**Bulk modulus and mean nearest-neighbour distance for crystals that contain iron**

We calculated the bulk modulus and mean nearest-neighbour distance for 13 crystals that contain iron with SevenNet-l3i5 in SevenNet 0.13.0, and the results are listed below.

```
crystal      structure  bulk modulus (GPa)  mean nearest-neighbour distance (Å)
MnFePt6          Fm-3m                 243                                2.773
FePd3       Cu3Au type                 187                                2.756
FeNiPt2           Pmmm                 182                                2.646
Fe7Ni            Fm-3m                 154                                2.542
FeGe2           P4/mmm                 128                                2.482
FeCo6Pt         P4/mmm                 209                                2.472
Fe4Co3Ni          Pmm2                 114                                2.437
Fe3Co2Ni         P-3m1                  85                                2.395
V6FePd            Pm-3                 195                                2.375
Ti2FeS4         spinel                  99                                2.307
FeCoB2          P2_1/m                 259                                1.950
Fe2CoNi3B6        Amm2                 254                                1.948
AlFe4GeO8        F-43m                 148                                1.892
```

The highest bulk modulus belongs to FeCoB2 (259 GPa), and the lowest to Fe3Co2Ni (85 GPa). In this table, the mean nearest-neighbour distance and the bulk modulus are not related in any clear way. The mean nearest-neighbour distance is almost equal for FeGe2 (2.482 Å) and FeCo6Pt (2.472 Å). Their bulk modulus, however, differs clearly, with 128 GPa for FeGe2 and 209 GPa for FeCo6Pt.